### Ionisation energy, electron affinity and band gap for films that contain arsenic: calculated values

The table below lists ionisation energy, electron affinity and band gap for 12 films that contain arsenic, all calculated with HSE06@PBE in GPAW. The geometries come from an earlier relaxation with PBE.

\begin{tabular}{lrrrrr}
\hline
crystal & crystal structure & film & ionisation energy (eV) & electron affinity (eV) & band gap (eV) \\
\hline
Al4GaAs2P3(100) & Imm2 & 5.9 Å & 5.92 & 4.861 & 1.060 \\
Al6Sb2AsP3(100) & C2 & 6.1 Å & 5.73 & 4.731 & 0.998 \\
AlGa2As2P(100) & Imm2 & 6.0 Å & 5.65 & 4.615 & 1.038 \\
Al4SbAsP2(010) & Cm & 8.1 Å & 5.72 & 3.944 & 1.772 \\
Al5As4P(100) & Imm2 & 8.0 Å & 5.86 & 3.930 & 1.932 \\
AlGa5As6(010) & Cm & 18.3 Å & 5.32 & 3.892 & 1.424 \\
GaAs(110) & – & 10 Å, As at the surface & 5.31 & 3.884 & 1.425 \\
Al2GaAs3(100) & Imm2 & 8.1 Å & 5.63 & 3.807 & 1.824 \\
Li3Be5Ag2As5(100) & – & 9 Å, Ag at the surface & 4.83 & 3.790 & 1.038 \\
AlIn2AsP2(11-20) & P3m1 & 8.3 Å & 5.70 & 3.694 & 2.006 \\
Mg2AsI(11-20) & R3m & 6.7 Å & 5.38 & 3.337 & 2.041 \\
Na2PdAs2(100) & Cmcm & 12.0 Å & 3.93 & 2.847 & 1.085 \\
\hline
\end{tabular}

The ionisation energy runs from 3.93 eV for Na2PdAs2(100) up to 5.92 eV for Al4GaAs2P3(100). If you compare crystals two at a time, the one with the higher ionisation energy mostly also has the larger electron affinity. Look at AlIn2AsP2(11-20) and AlGa5As6(010) to see that the rule is not strict: AlIn2AsP2(11-20) has a higher ionisation energy (5.70 eV against 5.32 eV), but a smaller electron affinity (3.694 eV against 3.892 eV). Averaged over the 8 crystals that contain aluminium, the ionisation energy is 5.69 eV, compared with 4.86 eV for the rest. Although Al6Sb2AsP3(100) and AlIn2AsP2(11-20) share nearly the same ionisation energy, 5.73 eV and 5.70 eV, their electron affinities of 4.731 eV and 3.694 eV are clearly different.